### Table of net spin moment per atom and work function: films with (110) faces

Below are net spin moment per atom and work function for 8 films with (110) faces. The values come from PBE calculations run in VASP 6.6.1.

```
crystal             crystal structure                     film  net moment per atom (μB)  work function (eV)
La3Ce2C10(110)                      –  14 Å, Ce at the surface                       0.1                2.59
Mg2Ti2InTlAg2(110)                  –  10 Å, In at the surface                       0.1                4.09
Co2Ni5(110)                         –   9 Å, Co at the surface                       1.0                4.37
FeCo3B2(110)                     Fmm2                    3.6 Å                       1.0                4.39
Co(110)                           fcc                   13.7 Å                       1.7                4.40
Fe(110)                             –   8 Å, Fe at the surface                       2.5                4.79
FeCo(110)                   CsCl type                    6.0 Å                       2.3                4.83
Cr3Se4(110)                      C2/m                    7.0 Å                       1.4                4.84
```

Crystals with a larger work function mostly have a larger net spin moment per atom as well. Cr3Se4(110) and Fe(110) go against this. Cr3Se4(110) has the larger work function (4.84 eV against 4.79 eV), yet its net spin moment per atom is smaller: 1.4 μB against 2.5 μB. The work function of Fe(110) (4.79 eV) hardly differs from that of Cr3Se4(110) (4.84 eV). Their net spin moment per atom, at 2.5 μB and 1.4 μB, differs a good deal.